## The shear modulus, band gap, maximum zone-centre phonon frequency without LO shift and transverse speed of sound of crystals that contain mercury

The table lists the shear modulus, band gap, maximum zone-centre phonon frequency without LO shift and transverse speed of sound of 8 crystals that contain mercury. All values were calculated with AM05 in SIESTA.

| crystal | structure | shear modulus (GPa) | band gap (eV) | max. phonon at Γ, no LO shift (cm⁻¹) | transverse speed of sound (km/s) |
|---|---|---|---|---|---|
| NaLiHgTe2 | P-4m2 | 10.7 | 0.464 | 284.9 | 1.41 |
| Hg4Se3S | P3m1 | 12.6 | 0.000 | 258.0 | 1.28 |
| Mg3HgSe2S2 | Cmm2 | 14.6 | 1.722 | 327.0 | 1.90 |
| Hg3SeS2 | Imm2 | 19.3 | 0.000 | 305.2 | 1.57 |
| HgS | zinc blende | 19.6 | 0.000 | 188.9 | 1.60 |
| Zn2CdHgS4 | Cm | 22.0 | 1.025 | 325.3 | 2.04 |
| Zn2HgS3 | P3m1 | 25.9 | 0.836 | 331.0 | 2.18 |
| TiHgN2 | P3m1 | 30.6 | 1.254 | 824.3 | 1.94 |

- The range of the shear modulus runs from 10.7 GPa for NaLiHgTe2 to 30.6 GPa for TiHgN2.
- A higher shear modulus usually means a higher transverse speed of sound in this table. The link is a tendency, not an exact one.
- One exception is Hg4Se3S against NaLiHgTe2. Hg4Se3S has the higher shear modulus (12.6 GPa against 10.7 GPa). Yet its transverse speed of sound is lower: 1.28 km/s against 1.41 km/s.
- The mean shear modulus is 15.5 GPa for the 3 crystals that contain selenium. It is 21.8 GPa for the others.

One known trend applies. Band gaps from AM05 are usually smaller than measured ones.